## Crystals of two elements: calculated mean nearest-neighbour distance and density of states near the Fermi level

What follows is a table of 8 crystals of two elements together with their mean nearest-neighbour distance and density of states near the Fermi level, each value calculated with LDA in GPAW 26.7.0.

<table>
<tr><th>crystal</th><th>mean nearest-neighbour distance (Å)</th><th>DOS within 0.2 eV of the Fermi level (states/eV per atom)</th></tr>
<tr><td>Ir2Ru (Amm2)</td><td>2.65</td><td>0.97</td></tr>
<tr><td>Au5Pd (R32)</td><td>2.82</td><td>0.31</td></tr>
<tr><td>CaRh2 (cubic Laves)</td><td>2.76</td><td>1.08</td></tr>
<tr><td>InAu2 (I4/mcm)</td><td>2.77</td><td>0.27</td></tr>
<tr><td>InSe (I4/mmm)</td><td>2.63</td><td>0.17</td></tr>
<tr><td>CrB3 (R-3m)</td><td>1.81</td><td>0.17</td></tr>
<tr><td>Al2W (P6_222)</td><td>2.62</td><td>0.73</td></tr>
<tr><td>MoGe (WC type)</td><td>2.54</td><td>0.37</td></tr>
</table>

The values for density of states near the Fermi level and mean nearest-neighbour distance appear unrelated in this table.